The following table holds calculated band gap and electron affinity for 10 films with (10-10) faces. We run all calculations with HSE06@PBE in GPAW. A relaxation with PBEsol provides the crystal structures for these calculations.

```
crystal         crystal structure                    film  band gap (eV)  electron affinity (eV)
GaInS3(10-10)                 R32                   3.7 Å            3.0                     4.1
InP(10-10)               wurtzite                  14.4 Å            1.6                     3.9
Ga3As2P(10-10)                  –  10 Å, P at the surface            1.8                     3.8
GaN(10-10)               wurtzite                  11.0 Å            2.8                     3.7
MgZnO2(10-10)                R-3m                   3.5 Å            3.1                     3.7
ZnSe(10-10)              wurtzite                   3.5 Å            3.3                     3.1
SiC(10-10)               wurtzite        16.0 Å, H-capped            3.5                     2.0
BN(10-10)                wurtzite                  11.0 Å            5.3                     2.0
GeC(10-10)               wurtzite         8.4 Å, H-capped            3.6                     1.3
BeO(10-10)               wurtzite                  18.7 Å            7.4                     1.1
```

- At the top of the range for band gap stands BeO(10-10) with 7.4 eV. At the bottom stands InP(10-10) with 1.6 eV.
- Crystals with a larger band gap mostly have a smaller electron affinity.
- Compare GaInS3(10-10) with Ga3As2P(10-10): GaInS3(10-10) has the larger band gap, 3.0 eV against 1.8 eV, while its electron affinity of 4.1 eV is larger than the 3.8 eV of Ga3As2P(10-10).